**Crystals that contain tantalum: density and mean nearest-neighbour distance**

For 9 crystals that contain tantalum, the table gives the density and mean nearest-neighbour distance, as calculated with SevenNet-l3i5 in SevenNet.

| crystal | density (g/cm³) | mean nearest-neighbour distance (Å) |
|---|---|---|
| TaClO2 (P4/mmm) | 5.431 | 2.0862 |
| Ti2TaVO8 (P1) | 5.644 | 1.9305 |
| Sc2TaNbO8 (P2) | 5.652 | 1.9692 |
| K3Ta2NbO9 (P4/mmm) | 6.014 | 2.1840 |
| TaNb5Al4Mo6 (C2) | 8.358 | 2.6151 |
| TaNb2C3 (Immm) | 9.801 | 2.2418 |
| TaC (zinc blende) | 11.335 | 2.0939 |
| Ta2NbN3 (P-62m) | 11.748 | 2.0932 |
| TaRe (Cmmm) | 18.489 | 2.7465 |

Mean nearest-neighbour distance and density mostly rise together: a larger mean nearest-neighbour distance usually means a higher density. An exception: the mean nearest-neighbour distance of TaNb5Al4Mo6 is larger than that of Ta2NbN3 (2.6151 Å against 2.0932 Å), but its density is lower (8.358 g/cm³ against 11.748 g/cm³). Similar mean nearest-neighbour distance, different density: TaClO2 has 2.0862 Å and 5.431 g/cm³, TaC has 2.0939 Å and 11.335 g/cm³.